### Table of distance to the site's neighbours and substitution energy for point defects in crystals that contain tantalum

Below are the distance to the site's neighbours and substitution energy of 17 point defects in crystals that contain tantalum. They were calculated with PBE. The program was the unnamed code.

```
crystal     crystal structure                                                             defect  mean distance to neighbours (Å)  substitution energy (eV)
TaSi5C6                  P3m1                                          B-doped, cell of 48 atoms                           1.9414                       1.8
Ba2ScTaO6              P4/mmm                                          N-doped, cell of 40 atoms                           1.9563                       5.4
TaSiC2                   P3m1                                          N-doped, cell of 48 atoms                           1.9800                      -0.9
TaNbC2                  P-6m2                                         Sb-doped, cell of 32 atoms                           2.2083                       5.4
TaCrMoC3                 P3m1  N-doped, +1% biaxial strain in the (0001) plane, cell of 24 atoms                           2.2262                      -0.8
Ta3NbO8                P4/mmm                                         Sc-doped, cell of 48 atoms                           2.2294                      -4.3
Zr3Ta2C5                 R-3m                                         Ti-doped, cell of 30 atoms                           2.2751                       0.4
HfTa2C3                  Immm                                          N-doped, cell of 30 atoms                           2.2925                      -0.9
Ta2VB6                   R-3m                                         Nb-doped, cell of 36 atoms                           2.4410                      -0.1
ScTaO4                   C2/c                                         La-doped, cell of 24 atoms                           2.4448                       0.1
Ta2PdSe3S3                  –                                   P-doped, sheet, cell of 27 atoms                           2.5010                       1.2
HfTaC2                   R-3m                                         Cl-doped, cell of 28 atoms                           2.5353                       2.3
Ta2AsP                   Imm2                                         Se-doped, cell of 36 atoms                           2.6162                       1.0
Ta3Ru5B2               P4/mbm                                         Hf-doped, cell of 40 atoms                           2.6706                      -0.3
Ta4As3P                    C2                                         Sb-doped, cell of 32 atoms                           2.7223                       1.7
TaS2                        –                                  Bi-doped, sheet, cell of 36 atoms                           2.8091                       2.6
TiTaSi4                  F222                                         Mo-doped, cell of 36 atoms                           2.8566                       0.8
```

The substitution energy does not follow the distance to the site's neighbours in any clear way here. The 7 crystals that contain carbon have a mean distance to the site's neighbours of 2.2084 Å. The remaining crystals have a mean of 2.5247 Å. We consider neutral defects only. Each energy assumes that atoms are exchanged with the pure elements.